**Calculated Fermi velocity, Debye temperature and lattice parameter a for crystals with the half-Heusler structure**

Below you will find 12 crystals with the half-Heusler structure with their Fermi velocity, Debye temperature and lattice parameter a, all of them computed with PBEsol in GPAW 26.7.0.

```
crystal	mean Fermi velocity (×10⁵ m/s)	elastic Debye temperature (K)	a (Å)
AlGaCo	5.62	391	5.613
TaNiSi	3.87	383	5.616
AlGaCu	11.84	384	5.732
TiPtSi	1.86	372	5.845
ScCuSn	3.92	370	6.146
MgCuSn	10.07	318	6.153
InNiSb	7.45	263	6.177
InNiBi	7.67	208	6.332
MgZnSn	9.02	261	6.349
LiMgSn	8.38	229	6.357
MgAuSn	10.12	225	6.417
MgAgBi	8.37	179	6.629
```

Crystals with a larger lattice parameter a mostly have a lower Debye temperature. LiMgSn and InNiBi go against this. The lattice parameter a of LiMgSn is larger (6.357 Å against 6.332 Å), but its Debye temperature is higher than that of InNiBi (229 K against 208 K). If you separate the 5 crystals that contain magnesium from the others, the mean Debye temperature comes to 242 K for them and 339 K for the rest.